### Ionisation energy, surface energy and band gap of films that contain selenium

For 16 films that contain selenium, the table gives the ionisation energy, surface energy and band gap, as calculated with r2SCAN in GPAW.

| crystal | crystal structure | film | ionisation energy (eV) | surface energy (J/m²) | band gap (eV) |
|---|---|---|---|---|---|
| GaIn3Te2Se2(100) | C2 | 4.1 Å | 5.5 | 0.179 | 1.7 |
| Cd3TeSe2(110) | Cmc2_1 | 4.3 Å | 6.0 | 0.258 | 2.5 |
| CdHgSeS(11-20) | R3m | 8.5 Å | 5.9 | 0.286 | 1.4 |
| ZnSe(10-10) | wurtzite | 3.5 Å | 5.9 | 0.308 | 2.8 |
| CdSe(11-20) | wurtzite | 8.6 Å | 6.1 | 0.324 | 2.0 |
| Pb3TeSe2(001) | Immm | 13.2 Å | 4.8 | 0.330 | 1.2 |
| HgSe(10-10) | P3_121 | 9.8 Å | 6.1 | 0.333 | 1.5 |
| ZnCdSe2(11-20) | P3m1 | 6.2 Å | 6.1 | 0.337 | 2.4 |
| Cd4TeSeS2(010) | Cm | 6.4 Å | 6.0 | 0.338 | 2.1 |
| Cd2SeS(100) | P4/nmm | 8.0 Å | 5.6 | 0.372 | 1.1 |
| Zn3Se2S(100) | Cmc2_1 | 17.6 Å | 6.1 | 0.392 | 2.5 |
| ZrSeO(100) | P4/nmm | 3.6 Å | 5.9 | 0.407 | 1.6 |
| MgZn2Se3(11-20) | P3m1 | 6.1 Å | 6.0 | 0.476 | 2.7 |
| CuGeAsSe(11-20) | R3m | 7.9 Å | 5.2 | 0.545 | 0.4 |
| GeSe2O6(010) | P2_1/c | 7.0 Å | 7.7 | 0.800 | 3.8 |
| RuSe2(001) | Pa-3 | 9.0 Å | 5.1 | 1.034 | 0.8 |

GeSe2O6(010) has the largest band gap in the table, 3.8 eV, and CuGeAsSe(11-20) the smallest, 0.4 eV. The ionisation energy tends to be higher where the band gap is larger. An exception: the band gap of ZnSe(10-10) is larger than that of HgSe(10-10) (2.8 eV against 1.5 eV), but its ionisation energy is lower (5.9 eV against 6.1 eV). Another exception follows from the values. Band gap: Cd3TeSe2(110) 2.5 eV, CdSe(11-20) 2.0 eV. Ionisation energy: Cd3TeSe2(110) 6.0 eV, CdSe(11-20) 6.1 eV. Thus Cd3TeSe2(110) has the larger band gap of the two, while its ionisation energy is lower. For the 4 crystals that contain zinc, the band gap averages 2.6 eV. For the remaining crystals it averages 1.7 eV.